The following table gives minimum optical phonon frequency, formation energy, maximum zone-centre phonon frequency without LO shift and mean nearest-neighbour distance for 12 crystals of space group P2/m. The values were obtained from PET-OMAD-S calculations performed with UPET.

| crystal | min. optical phonon at Γ (cm⁻¹) | formation energy (eV/atom) | max. phonon at Γ, no LO shift (cm⁻¹) | mean nearest-neighbour distance (Å) |
|---|---|---|---|---|
| ZrTi2N3 | 156.62 | -1.9110 | 624 | 2.1411 |
| ScAl2GaN4 | 155.41 | -1.2052 | 688 | 2.0650 |
| NbW3 | 138.44 | -0.0302 | 234 | 2.7450 |
| BaCaSi4 | 106.54 | -0.4022 | 433 | 2.6154 |
| ZrTa5C6 | 94.42 | -0.7605 | 690 | 2.2211 |
| Ta3Nb | 71.67 | 0.0003 | 180 | 2.8277 |
| Y2AlGaN4 | 69.34 | -1.1750 | 605 | 2.2045 |
| Cu3PtSn4 | 49.25 | -0.2031 | 250 | 2.6077 |
| Ag3RhSn4 | 36.83 | -0.1112 | 218 | 2.7155 |
| InAgPBr | 15.89 | -0.1815 | 264 | 2.6615 |
| Ge3TeSe2 | -96.04 | -0.1705 | 184 | 2.8145 |
| WMo3N4 | -158.92 | -0.5701 | 628 | 2.1576 |

- In terms of formation energy, Ta3Nb (0.0003 eV/atom) and ZrTi2N3 (-1.9110 eV/atom) mark the two ends of the range.
- A higher formation energy is, for the most part, accompanied by a larger mean nearest-neighbour distance.
- The tendency does not hold for ScAl2GaN4 compared with ZrTi2N3. Although the formation energy of ScAl2GaN4 is higher, -1.2052 eV/atom as opposed to -1.9110 eV/atom, its mean nearest-neighbour distance of 2.0650 Å is smaller than the 2.1411 Å of ZrTi2N3.
- A mean formation energy of -1.2153 eV/atom is found for the 4 entries that contain nitrogen, as against -0.2324 eV/atom for the others.

Where the table lists a phonon frequency below zero, the value should be read as imaginary. Such a frequency means the structure is unstable in this form.